Computed mean nearest-neighbour distance and phonon-limited resistivity at 300 K for a set of crystals that contain lanthanum

The mean nearest-neighbour distance and phonon-limited resistivity at 300 K given here for 6 crystals that contain lanthanum were obtained by calculation, with PBEsol as the method and the unnamed code as the code.

```
crystal     structure  mean nearest-neighbour distance (Å)  resistivity from phonons at 300 K (μΩ cm)
LaRh2B2C       I4/mmm                                 1.94                                       17.0
LaSi2        I4_1/amd                                 2.60                                       20.5
LaCu5          P6/mmm                                 2.57                                       22.5
La4O            Pm-3m                                 2.76                                       40.4
LaMg2     cubic Laves                                 3.25                                       63.9
LaGa2        I4_1/amd                                 2.75                                       89.3
```

- Of the crystals in the table, LaMg2 has the largest mean nearest-neighbour distance, at 3.25 Å, and LaRh2B2C the smallest mean nearest-neighbour distance, at 1.94 Å.
- As a broad tendency, the crystals with a larger mean nearest-neighbour distance are also the ones with a higher phonon-limited resistivity at 300 K, though not in every case.
- The tendency does not hold for LaSi2 and LaCu5. Here the crystal with the larger mean nearest-neighbour distance is LaSi2 (2.60 Å against 2.57 Å), but the phonon-limited resistivity at 300 K of LaSi2 (20.5 μΩ cm) is lower than that of LaCu5 (22.5 μΩ cm).
- Although the mean nearest-neighbour distance of La4O (2.76 Å) is close to that of LaGa2 (2.75 Å), their phonon-limited resistivity at 300 K differs clearly, at 40.4 μΩ cm against 89.3 μΩ cm.